Computed volume per atom and density of some crystals that contain bromine

Calculations with MACE-MPA-0+D3(BJ) in MACE give the volume per atom and density of the 11 crystals that contain bromine collected in the table. The mean atomic mass needs no calculation of this kind, since it follows from the formula alone.

| crystal | volume per atom (Å³) | density (g/cm³) | mean atomic mass (u) |
|---|---|---|---|
| LiBrO3 (R3m) | 16.577 | 2.701 | 26.97 |
| Mg2BrCl3 (Pm) | 23.349 | 2.784 | 39.14 |
| Mg2BrCl3 (P-1) | 23.381 | 2.780 | 39.14 |
| K2CaH2Br2 (P4/mmm) | 27.418 | 2.423 | 40.01 |
| MgBr2 (CdI2 type) | 26.176 | 3.893 | 61.37 |
| ScVAs2Br2 (Pm) | 23.541 | 4.768 | 67.59 |
| MgCdI2Br2 (Pmm2) | 35.518 | 4.288 | 91.72 |
| Rb3Ge3I6Br2Cl (Cm) | 38.982 | 4.064 | 95.40 |
| Ag2IBr (P4mm) | 28.056 | 6.252 | 105.64 |
| CsBr (CsCl type) | 39.870 | 4.432 | 106.41 |
| Cs3I2Br (Cmmm) | 44.935 | 4.511 | 122.07 |

As a rule, though not always, the crystals whose volume per atom is larger are also those whose mean atomic mass is higher. An exception is K2CaH2Br2: its volume per atom is larger than that of ScVAs2Br2 (27.418 Å³ against 23.541 Å³), yet its mean atomic mass is lower (40.01 u against 67.59 u). Among the crystals listed, 4 contain iodine. Their volume per atom averages 36.873 Å³, compared with 25.759 Å³ for the others.